## Degree of spin polarisation near the Fermi level and density of states near the Fermi level of crystals that contain silicon: calculated values

For 15 crystals that contain silicon, the degree of spin polarisation near the Fermi level and density of states near the Fermi level were computed with PBEsol in VASP 6.6.1, and the results appear in the table. Before these calculations, the crystal structures had been relaxed with PBE. The average atomic mass came from the formula alone, not from the calculations.

| crystal | mean atomic mass (u) | degree of spin polarisation (%) | DOS within 0.2 eV of the Fermi level (states/eV per atom) |
|---|---|---|---|
| Sc2V2SiGe (P4mm) | 48.75 | 3 | 0.97 |
| CoSi (CsCl type) | 43.51 | 55 | 0.88 |
| MnCrSi2 (P2_1) | 40.78 | 2 | 0.86 |
| Ti3Co3SiGe2 (P-6) | 54.86 | 2 | 0.82 |
| FeSi (NiAs type) | 41.97 | 5 | 0.76 |
| Fe3Si (Fm-3m) | 48.91 | 16 | 0.75 |
| Mn2SiGe (P2_1) | 52.65 | 36 | 0.74 |
| ZrTaCoSi2 (I-4m2) | 77.46 | 2 | 0.71 |
| Mn3CoSi4 (R3) | 42.01 | 17 | 0.70 |
| Zr2VRu3Si3 (Amm2) | 68.98 | 15 | 0.66 |
| Co3PtSi2Ge2 (Amm2) | 71.66 | 44 | 0.65 |
| HfCoNiSi2 (I-4m2) | 70.46 | 2 | 0.64 |
| VWSi2 (Pmc2_1) | 72.74 | 12 | 0.62 |
| Co2Pd4SiGe2 (Pm) | 79.65 | 45 | 0.61 |
| Mn2GaAg4Si (R-3m) | 79.90 | 15 | 0.33 |

The densities of states near the Fermi level did not follow the degrees of spin polarisation near the Fermi level in any evident way.